**Results for crystals that contain hafnium: effective electron mass, refractive index, static permittivity and formation energy**

We calculated the effective electron mass, refractive index, static permittivity and formation energy of 12 crystals that contain hafnium with PBEsol, running VASP, and the values are set out in the table below.

```
crystal	structure	electron mass (mₑ)	long-wavelength refractive index	static relative permittivity	formation energy (eV/atom)
ZrHfSn2O8	P-4m2	0.465	2.05	11	-2.625
Mg2HfSnO6	R3	0.397	2.01	14	-2.725
HfSi2GeO8	C222	0.543	1.94	14	-2.598
HfSnO4	Pnc2	0.421	2.15	16	-2.690
Zr2HfTiO8	C222	0.829	2.21	22	-3.444
Ba3HfSn2O9	P-3m1	0.289	2.15	24	-2.722
HfTiO4	P2_1	1.913	2.50	26	-3.366
HfSnO4	R-3m	0.354	2.33	26	-2.576
Zr2HfPb3O9	P3m1	0.348	2.45	49	-2.602
Zr3HfO8	Amm2	0.792	2.34	52	-3.568
ZrHfO4	I4_1/a	0.798	2.32	55	-3.592
HfO2	P4_2/nmc	0.848	2.27	61	-3.642
```

Crystals with a higher refractive index tended to have a higher static permittivity as well. One exception was HfTiO4: its refractive index was higher than that of HfO2 (2.50 against 2.27), yet its static permittivity, 26, was lower than the 61 of HfO2. A similar refractive index did not mean a similar static permittivity. The crystals HfSnO4 (R-3m) and Zr3HfO8 had a refractive index of 2.33 and 2.34, but a static permittivity of 26 and 52. Averaged over the 5 crystals that contain tin, the static permittivity came to 18, against 40 for the remaining crystals. Among the crystals of the table, HfO2 had the highest static permittivity, at 61, and ZrHfSn2O8 the lowest, at 11.